Below are 6 crystals of space group Pm that contain antimony. The columns give their band gaps. These values come from PBE calculations in GPAW with local orbitals. The column for mean atomic mass needs no calculation. It follows directly from the formula.

```
crystal,band gap (eV),mean atomic mass (u)
In3BSb4,0.00,105.29
InB3Sb2P2,0.00,56.59
AlB3Sb2P2,0.00,45.61
Na2SbH2Br,0.29,41.61
Na2SbH2I,0.40,49.44
Na2SbH2Cl,0.58,34.20
```

The mean atomic mass mostly falls as the band gap grows. A few crystals may break this pattern. Compare Na2SbH2I with AlB3Sb2P2. The band gap is larger for Na2SbH2I, at 0.40 eV against 0.00 eV. The mean atomic mass of Na2SbH2I, 49.44 u, is nevertheless higher than that of AlB3Sb2P2, 45.61 u. Consider the 3 crystals that contain boron. On average their band gap is 0.00 eV. The other crystals average 0.42 eV. The series Na2SbH2Cl 0.58 eV, Na2SbH2Br 0.29 eV, Na2SbH2I 0.40 eV replaces one element by the next in its group. The band gap shows no steady direction.